**Sheets that contain tellurium, ionisation energy and electron affinity**

The table gives ionisation energy and electron affinity for 12 sheets that contain tellurium, calculated with r2SCAN+D3(BJ) in GPAW 26.7.0. The structures used here had been relaxed with PBE+D3(BJ).

```
crystal	form	ionisation energy (eV)	electron affinity (eV)
Ga2TeSe	4 layers	4.97	3.917
InCuTe2	5 layers	4.51	4.134
InTe	3 layers	5.12	4.179
Bi3SbTe6	single layer	5.39	4.183
GaTe	4 layers	4.81	4.188
Sb2Te2Se	2 layers	4.80	4.250
Bi2Te3	parallel, Te over a deeper Te	5.08	4.311
Bi2Te2Se	single layer	5.58	4.385
BiSbTeSe2	turned 180°, Se over Se	5.60	4.563
Sb2TeSe2	3 layers	5.08	4.587
Bi2TeSe2	2 layers	5.68	4.702
InSbTe2Se	single layer	5.61	4.900
```

Ionisation energy and electron affinity tend to rise together in this table. InTe and Sb2Te2Se go against this tendency. The ionisation energy of InTe is 5.12 eV and that of Sb2Te2Se is 4.80 eV, but the electron affinity of InTe, 4.179 eV, is smaller than that of Sb2Te2Se, 4.250 eV.